A look at volume per atom, minimum direct gap and formation energy in crystals that contain fluorine

The table below lists the volume per atom, minimum direct gap and formation energy of 21 crystals that contain fluorine, all calculated with PBEsol in Quantum ESPRESSO.

| crystal | structure | volume per atom (Å³) | minimum direct gap (eV) | formation energy (eV/atom) |
|---|---|---|---|---|
| SrLiAlF6 | P312 | 12.7 | 7.47 | −3.596 |
| Cs2HfF6 | P-3m1 | 19.2 | 7.44 | −3.485 |
| CsRbHfF6 | P3m1 | 18.3 | 7.32 | −3.478 |
| CsKHfF6 | P3m1 | 17.9 | 7.26 | −3.465 |
| Rb2SiF6 | Fm-3m | 16.6 | 7.25 | −3.197 |
| NaHF2 | R-3m | 12.1 | 7.02 | −2.289 |
| CaF2 | Pnnm | 15.7 | 6.83 | −3.903 |
| Rb2MgF4 | I4/mmm | 16.1 | 6.55 | −3.121 |
| KF | rock salt | 18.6 | 6.19 | −2.753 |
| BaGeF6 | R-3m | 13.7 | 5.86 | −3.162 |
| K2CaZnF6 | P4/mmm | 15.2 | 5.73 | −2.991 |
| BaCaCl2F2 | R3m | 23.5 | 5.65 | −3.147 |
| CsNa2ScF6 | I4/m | 18.3 | 5.25 | −3.115 |
| Mg3CdF8 | Cmmm | 12.0 | 5.22 | −3.173 |
| SrBrF | P4/nmm | 21.2 | 5.04 | −3.189 |
| KLaF4 | P-6m2 | 13.6 | 4.78 | −3.529 |
| PbF2 | fluorite | 17.1 | 4.47 | −2.383 |
| CsKPtF6 | F-43m | 18.3 | 2.72 | −2.165 |
| K2SnPbF6 | P4/mmm | 20.9 | 1.97 | −2.394 |
| CsNaNiF6 | F-43m | 16.7 | 1.80 | −2.136 |
| BaSrNF | R3m | 20.4 | 1.54 | −1.872 |

By and large, the larger the minimum direct gap, the lower the formation energy. NaHF2 and KLaF4 go against this tendency. NaHF2 has the larger minimum direct gap (7.02 eV against 4.78 eV), yet its formation energy is higher than that of KLaF4: −2.289 eV/atom compared with −3.529 eV/atom.